Crystals that contain cobalt: bulk modulus, maximum zone-centre phonon frequency without LO shift and Young's modulus

We calculated the bulk modulus, maximum zone-centre phonon frequency without LO shift and Young's modulus of 19 crystals that contain cobalt with MACE-MPA-0, using MACE. The values are collected below.

| crystal | bulk modulus (GPa) | max. phonon at Γ, no LO shift (cm⁻¹) | Young's modulus (GPa) |
|---|---|---|---|
| ZnCo3Au3Pd (P4mm) | 153.48 | 201.5 | 150.9 |
| CoNi2Cu3Sn2 (Pm) | 137.50 | 217.2 | 120.0 |
| Co4Rh (Immm) | 210.13 | 217.4 | 271.9 |
| TaCo3Ir3Mo (Pm) | 284.96 | 220.4 | 349.0 |
| CoCu9Pt2 (P4/mmm) | 149.73 | 225.1 | 150.4 |
| Ta2Co3IrRu2 (C2/m) | 265.39 | 235.5 | 308.9 |
| Fe2Co2Ni7Cu (P-4m2) | 193.84 | 259.0 | 247.9 |
| AlCoCu (I4mm) | 150.93 | 284.0 | 168.7 |
| VMnCoS4 (Imma) | 71.51 | 293.4 | 51.0 |
| CaCoNiP2 (I-4m2) | 98.78 | 305.9 | 163.8 |
| Al2Ga3Co5 (R-3m) | 184.40 | 313.2 | 237.9 |
| TiAlCo6 (P4/mmm) | 172.21 | 321.5 | 149.9 |
| TiNbAl2Co8 (R3m) | 185.78 | 354.7 | 179.8 |
| NbCo6Si3Ge3 (P6mm) | 187.80 | 385.3 | 219.8 |
| Fe3Co3AsP2 (Pm) | 187.12 | 400.0 | 218.4 |
| FeCoP (Amm2) | 197.88 | 402.3 | 234.0 |
| Al4CoCu2Ir (Cmm2) | 172.24 | 471.5 | 230.4 |
| Cr2CoAuO4 (C2/m) | 138.90 | 602.8 | 118.3 |
| Co4B3 (C2/c) | 235.36 | 721.8 | 274.2 |

Across the table the Young's modulus ranges from 51.0 GPa for VMnCoS4 to 349.0 GPa for TaCo3Ir3Mo. The bulk modulus and the Young's modulus tend to rise together: where the bulk modulus is higher, the Young's modulus is usually higher. The tendency does not hold for TiAlCo6 and CaCoNiP2. With a bulk modulus of 172.21 GPa against 98.78 GPa, TiAlCo6 still has a Young's modulus of 149.9 GPa, which is lower than the 163.8 GPa of CaCoNiP2. The 3 crystals that contain iridium have a mean Young's modulus of 296.1 GPa, the others one of 184.8 GPa.